Density, volume per atom and formation energy of crystals with the cubic perovskite structure that contain oxygen

Below are calculated values of the density, volume per atom and formation energy for 10 crystals with the cubic perovskite structure that contain oxygen, obtained with SevenNet-l3i5 in SevenNet. The mean atomic mass listed in the table is taken from the formula rather than from the calculations.

| crystal | density (g/cm³) | volume per atom (Å³) | mean atomic mass (u) | formation energy (eV/atom) |
|---|---|---|---|---|
| PbSbO3 | 8.38 | 14.934 | 75.4 | -1.1213 |
| LaGaO3 | 7.12 | 11.977 | 51.3 | -2.6211 |
| LaAgO3 | 7.06 | 13.858 | 59.0 | -1.4721 |
| LaNbO3 | 6.77 | 13.716 | 56.0 | -2.6486 |
| LaAlO3 | 6.42 | 11.069 | 42.8 | -3.3083 |
| SrGeO3 | 6.02 | 11.491 | 41.6 | -2.1912 |
| SrSbO3 | 5.74 | 14.887 | 51.5 | -1.9546 |
| YAlO3 | 5.29 | 10.287 | 32.8 | -3.1935 |
| ScInO3 | 5.13 | 13.464 | 41.6 | -1.8045 |
| CaSbO3 | 4.81 | 14.479 | 42.0 | -1.8054 |

Across the table, the formation energy ranges from -3.3083 eV/atom for LaAlO3 to -1.1213 eV/atom for PbSbO3. There is a general tendency for the volume per atom to be larger where the formation energy is higher. A counterexample is LaAgO3, whose formation energy (-1.4721 eV/atom) is higher than that of SrSbO3 (-1.9546 eV/atom) but whose volume per atom (13.858 Å³) is smaller than the value for SrSbO3 (14.887 Å³). For the 3 crystals that contain antimony, the mean formation energy comes to -1.6271 eV/atom, and for the rest it comes to -2.4628 eV/atom.